Calculations with PBEsol in the unnamed plane-wave code supplied the bulk modulus and shear modulus for the 10 crystals that contain indium listed here. Not every crystal in this list is known to be obtainable, and calculations of this sort cannot decide the question. A few exist only on paper.

| crystal | bulk modulus (GPa) | shear modulus (GPa) |
|---|---|---|
| GaIn2B5N8 (Pm) | 196.25 | 73.77 |
| In2ICl (C2/m) | 20.45 | 8.43 |
| InAlN2 (P4/mmm) | 211.62 | 136.71 |
| Sc2GaIn2N5 (R3m) | 199.82 | 105.49 |
| Y3Sc2InSb6 (P3m1) | 64.62 | 28.35 |
| Al3InBAs5 (R3m) | 72.90 | 36.36 |
| Ga5InSb6 (P3m1) | 49.41 | 27.70 |
| Al2GaIn2P5 (R3m) | 77.07 | 39.95 |
| GaIn3N4 (P3m1) | 143.51 | 59.61 |
| In6SbAs4P (Cm) | 54.33 | 24.85 |

As a rule, though not without exceptions, the bulk modulus rises with the shear modulus. One departure from the rule concerns Ga5InSb6 and In6SbAs4P. Although Ga5InSb6 has the higher shear modulus (27.70 GPa, compared with 24.85 GPa), its bulk modulus of 49.41 GPa is lower than the 54.33 GPa of In6SbAs4P. The bulk modulus ranges from 20.45 GPa for In2ICl to 211.62 GPa for InAlN2. For the 4 members of the table that contain nitrogen, the mean bulk modulus comes to 187.80 GPa. The other crystals reach a mean of 56.46 GPa.